## Mean nearest-neighbour distance, surface energy and work function of films with (001) faces

Using r2SCAN in VASP, we computed the mean nearest-neighbour distance, surface energy and work function of 12 films with (001) faces. The table summarizes what came out.

```
crystal       crystal structure    film  mean nearest-neighbour distance (Å)  surface energy (J/m²)  work function (eV)
PaC2(001)                I4/mmm  15.2 Å                               1.6837                    1.7                 4.4
NiSi(001)                 P2_13   4.5 Å                               2.2712                    1.0                 4.8
Mg4Ni3(001)                C2/m  16.0 Å                               2.4649                    1.2                 3.8
Cu2Pt(001)               P2_1/m  12.8 Å                               2.5593                    1.4                 5.2
MgAlPt2(001)               P2_1  14.9 Å                               2.5659                    1.3                 4.1
GaAu(001)                  Pnma  12.6 Å                               2.6087                    1.0                 4.3
Al(001)                     fcc  16.1 Å                               2.7999                    1.2                 4.2
TaAg(001)                P4/nmm   6.0 Å                               2.8288                    4.3                 4.8
Cd(001)                  I4/mmm  10.1 Å                               2.9855                    0.9                 3.9
YSb(001)              rock salt   9.2 Å                               3.0538                    0.6                 3.8
In(001)                     bcc  11.2 Å                               3.2004                    0.4                 3.9
Sr(001)                     bcc   7.0 Å                               4.2240                    0.4                 2.6
```

The work function spans a range from 2.6 eV for Sr(001) up to 5.2 eV for Cu2Pt(001). Sorting by surface energy and by work function gives broadly similar orders, since crystals with a higher surface energy tend to have a larger work function. A counterexample: MgAlPt2(001) (surface energy 1.3 J/m², work function 4.1 eV) and NiSi(001) (surface energy 1.0 J/m², work function 4.8 eV). The surface energy of MgAlPt2(001) is higher, yet its work function is smaller.